### Calculated surface energy and mean nearest-neighbour distance of films with (111) faces

We calculated the surface energy and mean nearest-neighbour distance of 11 films with (111) faces with MACE-MPA-0, using MACE, and collect the results in the table below.

```
crystal       crystal structure    film  surface energy (J/m²)  mean nearest-neighbour distance (Å)
Cs2SnI6(111)              Fm-3m  13.9 Å                   0.04                                 3.20
Cs2TeI6(111)              Fm-3m  20.1 Å                   0.04                                 3.25
Cd3Ni(111)           Cu3Au type   9.5 Å                   0.50                                 2.80
Ag2O(111)                 Pn-3m  11.1 Å                   0.50                                 2.10
LiAl3(111)           Cu3Au type  11.6 Å                   0.62                                 2.81
Cu2O(111)                 Pn-3m   5.0 Å                   0.76                                 1.85
Al(111)                     fcc  14.0 Å                   0.78                                 2.85
Th3Y(111)            Cu3Au type   8.6 Å                   0.90                                 3.51
LuGa3(111)           Cu3Au type   7.2 Å                   0.91                                 2.89
AlFe3(111)           Cu3Au type   4.2 Å                   1.80                                 2.46
FeNi3(111)           Cu3Au type   4.1 Å                   1.85                                 2.44
```

The mean nearest-neighbour distance and the surface energy vary largely independently of one another in the present data.